Calculated band gap and formation energy, crystals that contain lutetium

This table holds band gap and formation energy of 16 crystals that contain lutetium. None of it is measured. I calculated everything with r2SCAN in VASP. The mean atomic mass follows from the formula alone.

| crystal | structure | band gap (eV) | mean atomic mass (u) | formation energy (eV/atom) |
|---|---|---|---|---|
| LuS | rock salt | 0.00 | 104 | −2.131 |
| Lu2CdPd2 | P4/mbm | 0.00 | 135 | −0.816 |
| LuScS3 | Pnma | 1.98 | 63 | −2.144 |
| LuTaZnPt | P4mm | 0.00 | 154 | −0.449 |
| Lu3ZrS4 | Pm-3m | 0.00 | 93 | −1.938 |
| LaLuCO | R3m | 0.39 | 85 | −1.807 |
| LuAl2InO6 | P4/mmm | 0.20 | 44 | −2.807 |
| LuGa3Te4 | I422 | 0.00 | 112 | −0.405 |
| NaLuCo4O8 | F-43m | 1.65 | 40 | −1.800 |
| La2LuAlO6 | R3 | 4.58 | 58 | −3.538 |
| LuIn3 | Cu3Au type | 0.00 | 130 | −0.430 |
| LaLuSe3 | C2/m | 1.26 | 110 | −2.098 |
| La3Lu | Imm2 | 0.00 | 148 | 0.036 |
| LuY | P-6m2 | 0.00 | 132 | 0.010 |
| Lu2Ga8Cu | P4/mmm | 0.00 | 88 | −0.380 |
| LaLuRh6B4 | P6/mmm | 0.00 | 81 | −0.737 |

The band gap and the formation energy tend to move in opposite directions here. One exception: NaLuCo4O8 has a larger band gap than LuS, 1.65 eV against 0.00 eV, but its formation energy is higher, −1.800 eV/atom against −2.131 eV/atom.

I see one more departure in LaLuSe3 and LuAl2InO6. Although LaLuSe3 has the larger band gap at 1.26 eV (LuAl2InO6: 0.20 eV), the formation energy of LaLuSe3 is higher, at −2.098 eV/atom compared with −2.807 eV/atom for LuAl2InO6. The formation energy ranges from −3.538 eV/atom for La2LuAlO6 to 0.036 eV/atom for La3Lu.